The table below gives the minimum optical phonon frequency and density of states near the Fermi level of 13 crystals of three elements, which I calculated with PBEsol in VASP.

| crystal | structure | min. optical phonon at Γ (cm⁻¹) | DOS within 0.2 eV of the Fermi level (states/eV per atom) |
|---|---|---|---|
| Ti2NbAl3 | P-3m1 | 93.78 | 0.650 |
| CdAu3Pb | P3m1 | 46.86 | 0.292 |
| TaNb4N5 | P-6m2 | 103.56 | 0.100 |
| TlAuTe2 | I-4m2 | 40.41 | 0.495 |
| MnRuP2 | P2_1/m | 117.59 | 0.573 |
| Sc2CoSn | P4/mmm | 94.46 | 0.601 |
| NiPdSi | half-Heusler | 210.92 | 0.586 |
| CsCr2P2 | I4/mmm | 62.44 | 0.577 |
| TiCrC2 | R-3m | 176.94 | 0.479 |
| MgCoO2 | R-3m | 224.02 | 0.676 |
| LiSnBi | half-Heusler | 98.38 | 0.360 |
| HfTa3C4 | P4/mmm | 114.35 | 0.308 |
| Al3Ni2Ru | Cmmm | 148.12 | 0.456 |

I find the largest value of minimum optical phonon frequency for MgCoO2, 224.02 cm⁻¹, and the smallest for TlAuTe2, 40.41 cm⁻¹. Sorting by minimum optical phonon frequency does not bring the density of states near the Fermi level into any clear order.